This table gives calculated minimum direct gaps for 21 crystals of space group P2/m. The method is GLLB-SC, and the calculations were done in GPAW 26.7.0. The crystal structures were relaxed beforehand with PBE+D3(BJ). The mean atomic mass is given for reference. It is derived from the formula, not computed.

```
crystal,mean atomic mass (u),minimum direct gap (eV)
MgCdCl4,46,6.31
SnSeS,77,1.66
Hf3SnS8,76,1.90
CaCdBr4,79,5.10
Bi4Te3Se3,146,0.56
HfTiS4,59,0.86
MgPb3I8,138,4.04
MgZnI4,100,3.45
PtSnSe2S2,89,0.90
WMoTeSe3,107,1.36
W2Se3S,106,1.53
TiPtS4,62,0.81
ZrSeS,67,1.20
HfSeS,97,1.37
Hf3PtS8,82,1.82
ScAgBr4,79,3.25
ZrHf3S8,74,1.87
ZrHfS4,66,1.83
MgZnBr4,68,5.36
LiInI2Br2,89,2.88
Ga4TeSe2S,75,1.45
```

MgCdCl4 has the largest minimum direct gap in the table, 6.31 eV. The smallest minimum direct gap belongs to Bi4Te3Se3, at 0.56 eV. Knowing the mean atomic mass of a crystal here says little about its minimum direct gap.

The mean atomic mass of ZrSeS is 67 u, close to the 68 u of MgZnBr4. The minimum direct gap, however, is 1.20 eV for ZrSeS and 5.36 eV for MgZnBr4. The mean minimum direct gap is 4.79 eV for the 4 crystals that contain magnesium and 1.79 eV for all others.